Here we consider 20 crystals of three elements and report their Debye temperature and heat capacity at 300 K, which were calculated at the PBEsol level with VASP 6.6.1.

```
crystal,structure,elastic Debye temperature (K),isobaric heat capacity at 300 K (J/(K·mol of atoms))
ZnHg2Te3,P3m1,156.3,24.5
Sr4Se3S,Pm-3m,281.5,24.6
Hf3GeO8,Immm,509.0,19.0
Sc2CuRu,P4/mmm,386.9,24.2
InBiTe2,R-3m,181.6,25.3
Sc3GaN4,Cm,550.9,18.7
AlIn3N4,Cm,440.6,18.8
HfSnTe4,I-4,103.2,24.4
BeHg3Te4,P-43m,162.6,23.8
ZrNbC2,P4/mmm,752.4,19.0
HfAl3B8,P6/mmm,756.2,16.4
PdPt3As8,R-3,366.9,23.4
Ga2PN,P-4m2,485.3,20.6
MgCN2,R-3m,492.1,16.4
Al2HgS4,I-4,276.2,21.8
ZnHg3Se4,P-43m,166.3,24.2
Zr2HfC3,I4/mmm,635.2,19.0
La2PS,P4/mmm,330.4,23.9
HfSnSe,P4/nmm,285.5,24.6
YNiBi,half-Heusler,292.1,24.4
```

The Debye temperature and the heat capacity at 300 K broadly move in opposite directions: where the Debye temperature is higher, the heat capacity at 300 K is usually lower. Not every pair follows this pattern. Although HfSnSe has a higher Debye temperature than BeHg3Te4, 285.5 K versus 162.6 K, its heat capacity at 300 K of 24.6 J/(K·mol of atoms) is higher than that of BeHg3Te4, which is 23.8 J/(K·mol of atoms).